A table of films with (010) faces with their electron affinity and minimum direct gap

Let us work through a set of 11 films with (010) faces. Their electron affinity and minimum direct gap were calculated with CP2K 2026.2 at the PBE level and are listed below.

| crystal | crystal structure | film | electron affinity (eV) | minimum direct gap (eV) |
|---|---|---|---|---|
| YF3(010) | Pnma | 6.9 Å | 2.2 | 7.1 |
| Ca2ClF3(010) | – | 7 Å, Cl at the surface | 2.3 | 5.7 |
| CaF2(010) | – | 8 Å, F at the surface | 2.4 | 5.6 |
| KYC4(010) | C2/m | 7.7 Å | 3.0 | 2.7 |
| Sc2AlInN4(010) | C2/m | 7.9 Å | 3.4 | 0.7 |
| KCdCl3(010) | Pnma | 8.1 Å | 3.5 | 3.7 |
| AlGaB2N4(010) | – | 10 Å, Ga at the surface | 3.6 | 1.7 |
| LiInSe2(010) | Pna2_1 | 4.3 Å | 4.1 | 2.2 |
| Sb2Te2Se(010) | Cm | 8.4 Å | 4.1 | 1.0 |
| Al2InP3(010) | Imm2 | 12.0 Å | 4.6 | 1.7 |
| ZrGeO4(010) | Cmmm | 16.9 Å | 6.4 | 0.8 |

As a rule, a larger minimum direct gap tends to come with a smaller electron affinity in this table, though not in every case. Compare LiInSe2(010) and Sc2AlInN4(010). LiInSe2(010) has the larger minimum direct gap, 2.2 eV against 0.7 eV. But its electron affinity, 4.1 eV, is larger than the 3.4 eV of Sc2AlInN4(010). Among the crystals, 3 contain fluorine. Their electron affinity averages 2.3 eV, and that of the other crystals averages 4.1 eV. If we sort by electron affinity, ZrGeO4(010) comes out on top with 6.4 eV and YF3(010) ends up last with 2.2 eV.